Calculated formation energy and lattice parameter a of crystals of space group R3 that contain oxygen

We calculated the formation energy and lattice parameter a of 16 crystals of space group R3 that contain oxygen with LDA. The runs were done in CP2K 2026.2. The table shows the results.

| crystal | formation energy (eV/atom) | a (Å) |
|---|---|---|
| CdBiO3 | -1.09 | 5.80 |
| Mg5ZnO6 | -2.54 | 5.65 |
| ScFeBiSbO6 | -1.96 | 5.61 |
| Ag2BiSbO6 | -0.82 | 5.61 |
| GaIn3O6 | -1.87 | 5.37 |
| Ag2BiPO6 | -1.05 | 5.37 |
| AlIn3O6 | -2.16 | 5.31 |
| ScAlSnPbO6 | -2.52 | 5.30 |
| ZrMn2PbO6 | -2.28 | 5.28 |
| Sc2GaInO6 | -2.90 | 5.25 |
| TiZn2SnO6 | -2.19 | 5.14 |
| Mg2TiSnO6 | -2.73 | 5.13 |
| MgTi2GeO6 | -2.83 | 5.10 |
| Mg2TiGeO6 | -2.80 | 4.98 |
| CaMgSiCO6 | -2.60 | 4.97 |
| AlGaO3 | -2.68 | 4.91 |

- The largest value of the lattice parameter a is 5.80 Å, for CdBiO3. The smallest is 4.91 Å, for AlGaO3.
- Crystals with a larger lattice parameter a mostly have a higher formation energy.
- One exception is Sc2GaInO6. It has a larger lattice parameter a than CaMgSiCO6 (5.25 Å against 4.97 Å), but a lower formation energy (-2.90 eV/atom against -2.60 eV/atom).
- Split the table into the 4 crystals that contain bismuth and the rest. The mean lattice parameter a is 5.60 Å for the first group and 5.20 Å for the second.